For this table we took 11 iridium-doped crystals and ran MACE-MPA-0 calculations in MACE 0.3.16 to get their substitution energy and distance to the site's neighbours.

| crystal | crystal structure | defect | substitution energy (eV) | mean distance to neighbours (Å) |
|---|---|---|---|---|
| Ru4Si3Ge | R3 | Ir-doped, cell of 32 atoms | 0.0 | 2.7382 |
| Hf3N4 | I-43d | Ir-doped, cell of 28 atoms | 6.6 | 2.3538 |
| Al | Immm | Ir-doped, cell of 48 atoms | -1.7 | 2.7890 |
| HfNi2 | cubic Laves | Ir-doped, cell of 24 atoms | -0.7 | 2.5266 |
| Al2NiRu | P4/mmm | Ir-doped, cell of 32 atoms | -0.6 | 2.7363 |
| CoSi | CsCl type | Ir-doped, cell of 32 atoms | 0.6 | 2.4806 |
| TaAlCo2 | Heusler | Ir-doped, cell of 32 atoms | -0.4 | 2.6315 |
| NbAlCo2 | Heusler | Ir-doped, cell of 32 atoms | -0.4 | 2.6332 |
| Rh | fcc | Ir-doped, cell of 27 atoms | -0.1 | 2.7074 |
| Fe4Ni3Pt | Cmmm | Ir-doped, cell of 32 atoms | 0.4 | 2.5790 |
| Cu2ZnSnSe4 | I-42m | Ir-doped, cell of 32 atoms | 2.0 | 2.4189 |

- When we lined up distance to the site's neighbours against substitution energy, the crystals with a larger distance to the site's neighbours mostly had a lower substitution energy, though not in every case.
- One exception was Ir-doped Ru4Si3Ge against Ir-doped HfNi2. Ir-doped Ru4Si3Ge had the larger distance to the site's neighbours (2.7382 Å against 2.5266 Å), yet its substitution energy was higher, 0.0 eV against -0.7 eV.
- Ir-doped Al stood out with the largest distance to the site's neighbours of the set, 2.7890 Å, and Ir-doped Hf3N4 with the smallest distance to the site's neighbours, 2.3538 Å.
- The 4 crystals that contain aluminium had a mean distance to the site's neighbours of 2.6975 Å, compared with 2.5435 Å for the others.

We treated the defects as neutral. Their energies assumed that atoms were exchanged with the pure elements.